# Maximum atomic spin moment and density of states near the Fermi level calculated for crystals that contain nitrogen

The table summarizes the maximum atomic spin moment and density of states near the Fermi level computed for 10 crystals that contain nitrogen, using the optB88-vdW method as implemented in VASP. Prior to these calculations, all structures were relaxed with PBEsol. The values of the mean atomic mass are derived from the composition alone and are not results of the calculations.

```
crystal      structure  max. spin moment of an atom (μB)  mean atomic mass (u)  DOS within 0.2 eV of the Fermi level (states/eV per atom)
VAlN2            P-4m2                              1.53                  26.5                                                      0.616
AlRuN2           P-4m2                              0.38                  39.0                                                      0.689
Mn3Co3Ni2N2      P-4m2                              2.50                  48.7                                                      0.978
NbCrCN             R3m                              1.96                  42.7                                                      0.383
Mn3Co3Ni2N2       Pmmm                              2.44                  48.7                                                      0.954
Mn3AlN           Pm-3m                              0.91                  41.2                                                      0.635
Mn2Fe2N           Cmmm                              1.95                  47.1                                                      1.268
Fe2N             P-31m                              1.37                  41.9                                                      1.088
VNF               Cmmm                              0.88                  28.0                                                      0.372
Mn3Co3Ni2N2       P4mm                              2.49                  48.7                                                      1.180
```

The highest density of states near the Fermi level is found for Mn2Fe2N (1.268 states/eV per atom), the lowest for VNF (0.372 states/eV per atom). A broad positive correlation between mean atomic mass and density of states near the Fermi level is observed, with a higher mean atomic mass mostly going together with a higher density of states near the Fermi level. One counterexample is found in NbCrCN, whose mean atomic mass is higher than that of AlRuN2 (42.7 u against 39.0 u) while its density of states near the Fermi level is lower (0.383 states/eV per atom against 0.689 states/eV per atom). Mn3AlN and Fe2N have nearly the same mean atomic mass (41.2 u and 41.9 u) but clearly different densities of states near the Fermi level (0.635 states/eV per atom and 1.088 states/eV per atom). The mean density of states near the Fermi level is 1.003 states/eV per atom for the 5 members that contain manganese and 0.630 states/eV per atom for the remainder of the set.